Results for crystals that contain nickel: degree of spin polarisation near the Fermi level and mean nearest-neighbour distance

This table holds calculated degree of spin polarisation near the Fermi level and mean nearest-neighbour distance for 11 crystals that contain nickel. The calculations used PBEsol and were run in VASP 6.6.1. Mean atomic masses are given from the formula and are not calculation results.

```
crystal     structure  mean atomic mass (u)  degree of spin polarisation (%)  mean nearest-neighbour distance (Å)
Na5NiSO2       P4/mmm                  26.4                            100.0                                2.187
FeNi7            Cmmm                  58.3                             72.8                                2.453
CoNi7           Fm-3m                  58.7                             80.6                                2.448
Nd2NiO4        I4/mmm                  58.7                             90.9                                2.125
Co2Ni3           Immm                  58.8                             74.2                                2.429
FeNiGe       P6_3/mmc                  62.4                             52.7                                2.378
Mn2GaInNi4       R-3m                  66.1                             28.3                                2.448
LaMn2Ni3       P6/mmm                  70.8                             13.9                                2.530
Ni2Pd       CdI2 type                  74.6                             76.2                                2.475
Co2NiIr        P2_1/m                  92.2                             21.6                                2.456
MnNi3PdPt3       P4mm                 115.3                              4.7                                2.535
```

For Na5NiSO2 the degree of spin polarisation near the Fermi level is 100.0 %, the highest value here. For MnNi3PdPt3 it is 4.7 %, the lowest value. The mean atomic mass and the degree of spin polarisation near the Fermi level tend to move in opposite directions in this table. Compare Ni2Pd with FeNiGe. The mean atomic mass is 74.6 u for Ni2Pd and 62.4 u for FeNiGe. The degree of spin polarisation near the Fermi level is 76.2 % for Ni2Pd and 52.7 % for FeNiGe, so Ni2Pd has the higher degree of spin polarisation near the Fermi level despite its higher mean atomic mass. The mean degree of spin polarisation near the Fermi level is 15.6 % for crystals that contain manganese, of which there are 3. For the rest it is 71.1 %.